Results on mean nearest-neighbour distance, effective electron mass and minimum direct gap for crystals that contain gallium

The following table gives calculated values for 14 crystals that contain gallium. The mean nearest-neighbour distance, effective electron mass and minimum direct gap were computed with PBEsol, and all runs were performed with ABINIT.

| crystal | mean nearest-neighbour distance (Å) | electron mass (mₑ) | minimum direct gap (eV) |
|---|---|---|---|
| Al3GaSb4 (P3m1) | 2.658 | 0.07 | 0.434 |
| YGa5N6 (P-3m1) | 2.156 | 0.25 | 0.818 |
| AlGa5As2P4 (P3m1) | 2.349 | 0.22 | 0.865 |
| GaAl3As4 (P3m1) | 2.454 | 0.10 | 1.048 |
| Ga3AsP2 (P3m1) | 2.369 | 0.08 | 1.169 |
| GaCuO2 (R-3m) | 1.882 | 0.47 | 1.626 |
| GaInO3 (P6_3/mmc) | 1.991 | 0.19 | 1.753 |
| RbHf2GaO6 (P4/mmm) | 2.061 | 0.44 | 1.849 |
| Lu2GaInO6 (R3) | 2.062 | 0.30 | 2.581 |
| NbGaO4 (P2/c) | 1.919 | 1.05 | 3.253 |
| GaAl3N4 (P3m1) | 1.906 | 0.27 | 3.264 |
| Al5GaN6 (P3m1) | 1.899 | 0.29 | 3.432 |
| LuGaO3 (R3c) | 1.987 | 0.36 | 3.567 |
| GaBO3 (R-3c) | 1.503 | 0.59 | 4.173 |

- Among all entries, the mean nearest-neighbour distance is largest for Al3GaSb4, with 2.658 Å, and smallest for GaBO3, with 1.503 Å.
- A larger minimum direct gap is, for the most part, accompanied by a smaller mean nearest-neighbour distance.
- This does not hold for LuGaO3 and GaCuO2. The minimum direct gap is 3.567 eV for LuGaO3 and 1.626 eV for GaCuO2, while the mean nearest-neighbour distance is 1.987 Å and 1.882 Å, so the mean nearest-neighbour distance of LuGaO3 is larger.